## Crystals of space group I-4 that contain tellurium and their calculated formation energy and band gap

The table lists the formation energy and band gap of 17 crystals of space group I-4 that contain tellurium, as calculated with PBEsol in GPAW 26.7.0. Unlike the other columns, the mean atomic mass is not calculated but taken from the formula.

```
crystal     formation energy (eV/atom)  mean atomic mass (u)  band gap (eV)
CdGePbTe4                        -0.09                 128.9            0.2
InTlTe5                          -0.11                 136.7            0.4
AlHgBiTe4                        -0.17                 135.3            0.2
MgAg2GeTe4                       -0.22                 102.9            0.2
AlGaAg2Te4                       -0.26                 102.9            0.7
In2HgTe4                         -0.27                 134.4            0.5
Al2CuAgTe4                       -0.29                  92.0            1.1
CaMgTe2Se8                       -0.29                  79.3            0.0
In2CdTe4                         -0.32                 121.8            0.8
GaInCdTe4                        -0.33                 115.3            0.9
Ga2CdTe4                         -0.33                 108.9            1.1
Al2CdTe4                         -0.40                  96.7            1.7
NaAl2AgTe4                       -0.43                  86.9            1.4
MgGaInTe4                        -0.44                 102.7            1.2
Zn5Te4Se                         -0.45                  91.6            1.2
CaGaInTe4                        -0.60                 105.0            0.6
Li2AlGaTe4                       -0.62                  77.6            1.7
```

The table shows a tendency for the band gap to be smaller in crystals whose formation energy is higher. The tendency does not hold for every pair. For Al2CuAgTe4, the formation energy is higher than for CaGaInTe4 (-0.29 eV/atom and -0.60 eV/atom), but the band gap is larger (1.1 eV and 0.6 eV). Averaged over the 6 crystals that contain aluminium, the band gap is 1.1 eV. For the remaining crystals the mean is 0.6 eV. The series Al2CdTe4 1.7 eV, Ga2CdTe4 1.1 eV, In2CdTe4 0.8 eV exchanges one element for the next heavier member of its group. At each step, the band gap becomes smaller.